Bulk modulus and density in crystals of space group Immm

Here we collect the bulk modulus and density of 9 crystals of space group Immm. The values come from calculations with PET-OMAD-S, run in UPET. The mean atomic mass comes from the chemical formula, not from the calculations.

| crystal | bulk modulus (GPa) | density (g/cm³) | mean atomic mass (u) |
|---|---|---|---|
| Ba3Se2S | 40 | 4.9 | 100.3 |
| Nb3V2CN4 | 287 | 7.6 | 44.9 |
| Ta2NbC3 | 297 | 12.4 | 81.8 |
| La2YS3 | 93 | 5.6 | 77.2 |
| Hf2Ti5N7 | 255 | 8.3 | 49.6 |
| NbW2C3 | 331 | 13.1 | 82.8 |
| Ca2Hf2SiCl5 | 43 | 4.8 | 64.2 |
| Ba3SrBi2 | 23 | 6.0 | 152.9 |
| Ti2Nb3CN4 | 279 | 7.2 | 44.2 |

Crystals with a higher density mostly have a higher bulk modulus as well. An exception is Ba3SrBi2. Its density of 6.0 g/cm³ is higher than the 4.8 g/cm³ of Ca2Hf2SiCl5. Its bulk modulus of 23 GPa is lower than the 43 GPa of Ca2Hf2SiCl5. Crystals that contain niobium number 4. On average their bulk modulus is 298 GPa, against 91 GPa for the others.